The table lists maximum gap near the Fermi level and change in volume per atom for 19 point defects in crystals that contain tungsten, calculated with r2SCAN+D3(BJ) in VASP.

```
crystal     crystal structure                      defect  max. gap near the Fermi level (eV)  change in volume (%)
WMoSeS3                  P3m1   V-doped, cell of 24 atoms                               0.711                -1.100
W4Se3S5                    Pm                       25% V                               0.709                -1.234
WMoS4                      Cm  Se-doped, cell of 36 atoms                               1.031                 0.691
W2Se3S                   P3m1   P-doped, cell of 24 atoms                               0.632                -0.606
WMo3S8                   Imm2  Nb-doped, cell of 24 atoms                               0.482                 0.492
WMoSe4                   Pmma  Cl-doped, cell of 24 atoms                               0.721                -0.524
W3MoSe8                 P-6m2  Te-doped, cell of 36 atoms                               0.891                 1.061
W4Te2SeS5                  Cm                      25% Ta                               0.344                 1.545
W2Mo2Se3S5               P3m1                    11.1% Sb                               0.622                 0.895
WS2                  P6_3/mmc  Nb-doped, cell of 24 atoms                               0.690                 0.368
WMoSe2S2                 P3m1  Nb-doped, cell of 48 atoms                               0.288                 0.117
W3MoTe8                  Pmm2  Bi-doped, cell of 24 atoms                               0.602                 0.288
WTeSe                  P6_3mc  Sb-doped, cell of 24 atoms                               0.680                 0.540
W3MoSe4S4                  Pm  Cl-doped, cell of 24 atoms                               0.804                -0.104
W2Te2SeS                 P3m1  Cl-doped, cell of 24 atoms                               0.251                 1.101
WSeS                       Pm                    12.5% Cl                               0.634                 0.461
W2SeS3                   P3m1                    12.5% Ta                               0.512                 0.575
W4Se5S3                  P3m1  As-doped, cell of 36 atoms                               0.398                -0.499
W4Te3Se5                   Cm                       20% P                               0.362                -0.957
```

W4Te2SeS5 with 25% Ta has the largest change in volume per atom, at 1.545 %. W4Se3S5 with 25% V has the smallest, at -1.234 %. Within this set, maximum gap near the Fermi level does not follow change in volume per atom in any clear way.